Films with (100) faces and their ionisation energy and minimum direct gap

We calculated the ionisation energy and minimum direct gap of 8 films with (100) faces at the HSE06 level with the unnamed code. The values are listed in the table below. The crystal structures had previously been relaxed with PBE.

| crystal | crystal structure | film | ionisation energy (eV) | minimum direct gap (eV) |
|---|---|---|---|---|
| Mg2SnO4(100) | Pbam | 7.8 Å | 7.663 | 3.351 |
| SnO2(100) | P4_2/nmc | 14.4 Å | 7.636 | 1.822 |
| Al2O3(100) | Pbcn | 3.5 Å | 7.215 | 4.671 |
| SrCaTi2O6(100) | I-42m | 10.9 Å | 7.203 | 4.098 |
| Sr2ZrTiO6(100) | I4/m | 11.4 Å | 7.016 | 4.531 |
| PbSbClO2(100) | Cmcm | 11.4 Å | 6.764 | 2.749 |
| SrZrTiPbO6(100) | I-4 | 11.4 Å | 6.610 | 3.889 |
| YSc4N5(100) | C2/m | 9.4 Å | 4.249 | 1.531 |

Across the table, the ionisation energy is highest for Mg2SnO4(100) (7.663 eV) and lowest for YSc4N5(100) (4.249 eV). For the crystals considered here, knowing the minimum direct gap gives little indication of the ionisation energy.